### Table of effective electron mass and formation energy for crystals that contain arsenic

VASP was used with PBE+D3(BJ) to calculate effective electron mass and formation energy. The calculations cover 8 crystals that contain arsenic. The table below gives the results. The mean atomic mass is fixed by the composition. The calculations play no part in it.

\begin{tabular}{lrrrr}
\hline
crystal & structure & electron mass (mₑ) & formation energy (eV/atom) & mean atomic mass (u) \\
\hline
Ge2AsP & Cm & 0.119 & -0.01 & 63 \\
ZnCdAs2S6 & C2 & 0.237 & -0.30 & 52 \\
SbAsS2I2 & Pmc2\_1 & 0.314 & -0.45 & 86 \\
CaAsTe3 & R-3 & 0.317 & -0.51 & 100 \\
LaVAs2Cl2 & Pm & 0.603 & -0.86 & 68 \\
LiAsBr4 & C2/m & 0.541 & -1.01 & 67 \\
TaAsCl8 & P2 & 1.962 & -1.18 & 54 \\
Al2AsNO8 & P222 & 0.692 & -1.27 & 23 \\
\hline
\end{tabular}

For Ge2AsP, the formation energy is -0.01 eV/atom. No other crystal in the table reaches this value. At the other end, Al2AsNO8 has the lowest formation energy, -1.27 eV/atom. The formation energy and the effective electron mass mostly move in opposite directions. Where the formation energy is higher, the effective electron mass is usually smaller. The tendency does not hold for every pair. For LaVAs2Cl2, the formation energy is higher than for LiAsBr4 (-0.86 eV/atom and -1.01 eV/atom), but the effective electron mass is larger (0.603 mₑ and 0.541 mₑ).